Table of work function and density of states near the Fermi level for films with (001) faces

The table lists work function and density of states near the Fermi level for 11 films with (001) faces, calculated with LDA in CP2K. Relaxation of the structures had been done earlier, with PBE.

| crystal | crystal structure | film | work function (eV) | DOS within 0.2 eV of the Fermi level (states/eV per atom) |
|---|---|---|---|---|
| Ti3Se2O4(001) | – | 9 Å, Se at the surface | 5.548 | 0.46 |
| MnTe2(001) | – | 8 Å, Mn at the surface | 5.175 | 0.42 |
| TiC(001) | rock salt | 13.0 Å | 4.933 | 0.13 |
| CuAgSn(001) | I4/mmm | 19.2 Å | 4.693 | 0.33 |
| AlCo(001) | P2_13 | 6.9 Å | 4.582 | 1.20 |
| NiSi(001) | Pnma | 11.2 Å | 4.531 | 0.39 |
| Ni3Sn4(001) | C2/m | 10.2 Å | 4.509 | 0.65 |
| Ga2Ni3Sn2(001) | C2/m | 9.8 Å | 4.473 | 0.36 |
| Ga2Ni3Sb2(001) | C2/m | 15.4 Å | 4.323 | 0.42 |
| Al12Mo(001) | Im-3 | 11.4 Å | 4.159 | 0.45 |
| MnO(001) | rock salt | 6.7 Å | 2.833 | 0.29 |

A plot of work function against density of states near the Fermi level for these crystals would show scatter rather than a trend. Of all entries, AlCo(001) reaches the highest density of states near the Fermi level, 1.20 states/eV per atom, while TiC(001) has the lowest density of states near the Fermi level, 0.13 states/eV per atom.